This table collects 11 crystals of space group Cc. Their band gaps were calculated with CP2K 2026.2 at the LDA level. The structures used here were relaxed beforehand with PBE. Mean atomic masses are taken from the formulas and are not part of the calculated output.

```
crystal   band gap (eV)  mean atomic mass (u)
In3SbP2            0.00                    88
Ga2Se3             0.76                    75
GaCuSeS            0.17                    61
Al3SbP2            1.17                    44
ZrTiN2O            1.56                    37
GeO2               3.20                    35
Si3Ge3N8           3.39                    30
SiGeN2O            3.75                    29
SiGeO4             4.35                    27
Si2GeN4            3.31                    26
SiO2               6.78                    20
```

There is a general trend in the table for the mean atomic mass to be lower where the band gap is larger. One exception is SiGeN2O. Its band gap is larger than that of Si2GeN4 (3.75 eV against 3.31 eV), yet its mean atomic mass is higher (29 u against 26 u). The 5 crystals that contain silicon have a mean band gap of 4.32 eV. The others average 1.14 eV. Keep in mind that LDA tends to give band gaps below the measured values.